Crystals of space group P-4m2: band gaps

For 10 crystals of space group P-4m2, the band gaps listed here come from calculations with PBEsol, carried out in CP2K 2026.2. The structures themselves were not optimized in this step but had already been relaxed with r2SCAN. One column stands apart: the mean atomic mass is read off the formula, not obtained from the calculations.

```json
[
  {"crystal": "GaInAs2", "mean atomic mass (u)": 83.6, "band gap (eV)": 0.000},
  {"crystal": "LaNbO4", "mean atomic mass (u)": 49.3, "band gap (eV)": 1.300},
  {"crystal": "Hf3VO8", "mean atomic mass (u)": 59.5, "band gap (eV)": 0.000},
  {"crystal": "Mn3PtN", "mean atomic mass (u)": 74.8, "band gap (eV)": 0.000},
  {"crystal": "YNbO4", "mean atomic mass (u)": 41.0, "band gap (eV)": 1.599},
  {"crystal": "ScNbO4", "mean atomic mass (u)": 33.6, "band gap (eV)": 1.778},
  {"crystal": "LuNbO4", "mean atomic mass (u)": 55.3, "band gap (eV)": 1.287},
  {"crystal": "Nb5Ga2W", "mean atomic mass (u)": 98.5, "band gap (eV)": 0.000},
  {"crystal": "Ti2NiPtGe2", "mean atomic mass (u)": 82.5, "band gap (eV)": 0.386},
  {"crystal": "Hf3NbO8", "mean atomic mass (u)": 63.0, "band gap (eV)": 0.000}
]
```

- There is a general trend linking the two properties. Crystals whose band gap is larger mostly have a mean atomic mass that is lower.
- The comparison between Ti2NiPtGe2 and Hf3VO8 breaks the pattern. The band gap is 0.386 eV for Ti2NiPtGe2 and 0.000 eV for Hf3VO8, but the mean atomic mass of Ti2NiPtGe2, 82.5 u, is higher than the 59.5 u found for Hf3VO8.
- Among the 6 entries that contain niobium, the mean band gap is 0.994 eV, while for the others it is 0.097 eV.